# Table of formation energy and volume per atom for crystals that contain ruthenium

For 8 crystals that contain ruthenium, I computed the formation energy and volume per atom with CP2K at the PBE level, and the results are collected in the following table. The mean atomic mass in the table is not a result of the calculations but follows from the chemical formula.

```
crystal     structure  formation energy (eV/atom)  mean atomic mass (u)  volume per atom (Å³)
Cu2Ru2SbAs       P4mm                       0.016                 87.65                 16.71
NbIr2RuO8        Cmmm                      −1.321                 58.87                 11.17
CoPdRu2Si8       R-3m                      −0.249                 49.35                 14.88
AgRu           P4/mmm                       0.658                104.47                 15.81
HfRu2Ge        P4/mmm                      −0.522                113.31                 15.62
TiRu2W         P4/mmm                      −0.267                108.46                 14.82
Co2PtRuSi8        R3m                      −0.345                 53.22                 14.27
NiPtRu2Ge4         Pm                      −0.297                 93.30                 15.34
```

A larger volume per atom usually goes together with a higher formation energy in this table. Compared with TiRu2W, HfRu2Ge has a larger volume per atom, 15.62 Å³ against 14.82 Å³. Its formation energy, however, is lower: −0.522 eV/atom for HfRu2Ge and −0.267 eV/atom for TiRu2W. Although the volume per atom is almost equal for AgRu (15.81 Å³) and HfRu2Ge (15.62 Å³), the formation energy is 0.658 eV/atom for AgRu and −0.522 eV/atom for HfRu2Ge. The volume per atom ranges from 11.17 Å³ for NbIr2RuO8 to 16.71 Å³ for Cu2Ru2SbAs.